### Calculated energy above the bulk, minimum direct gap and mean nearest-neighbour distance of single layers

For 11 single layers, the energy above the bulk, minimum direct gap and mean nearest-neighbour distance were calculated in Quantum ESPRESSO at the rev-vdW-DF2 level and are listed in the table.

<table>
<tr><th>crystal</th><th>energy above the bulk (J/m²)</th><th>minimum direct gap (eV)</th><th>mean nearest-neighbour distance (Å)</th></tr>
<tr><td>TlF</td><td>0.224</td><td>3.6</td><td>2.458</td></tr>
<tr><td>WMoO6</td><td>0.304</td><td>2.1</td><td>1.786</td></tr>
<tr><td>Zr2Hf3S10</td><td>0.313</td><td>1.2</td><td>2.552</td></tr>
<tr><td>Ge2BiSbSe5</td><td>0.317</td><td>0.8</td><td>2.824</td></tr>
<tr><td>ZrHf4S10</td><td>0.328</td><td>1.2</td><td>2.546</td></tr>
<tr><td>WSe2</td><td>0.346</td><td>1.6</td><td>2.542</td></tr>
<tr><td>Mo3TeSe5</td><td>0.350</td><td>1.4</td><td>2.555</td></tr>
<tr><td>Mo4Se5S3</td><td>0.351</td><td>1.6</td><td>2.459</td></tr>
<tr><td>AlGe2SbSe5</td><td>0.354</td><td>0.8</td><td>2.727</td></tr>
<tr><td>ScAlSe3</td><td>0.368</td><td>1.0</td><td>2.463</td></tr>
<tr><td>Pt2Se3S</td><td>0.389</td><td>1.5</td><td>2.463</td></tr>
</table>

The minimum direct gap mostly runs against the mean nearest-neighbour distance. A crystal whose mean nearest-neighbour distance is larger usually has a smaller minimum direct gap. Mo3TeSe5 and ScAlSe3 break the pattern. Mo3TeSe5 has the larger mean nearest-neighbour distance, 2.555 Å to 2.463 Å, but its minimum direct gap is larger, 1.4 eV to 1.0 eV.

TlF and ScAlSe3 have nearly the same mean nearest-neighbour distance (2.458 Å and 2.463 Å) but clearly different minimum direct gaps (3.6 eV and 1.0 eV). Ge2BiSbSe5 has the largest mean nearest-neighbour distance, at 2.824 Å. WMoO6 has the smallest, at 1.786 Å.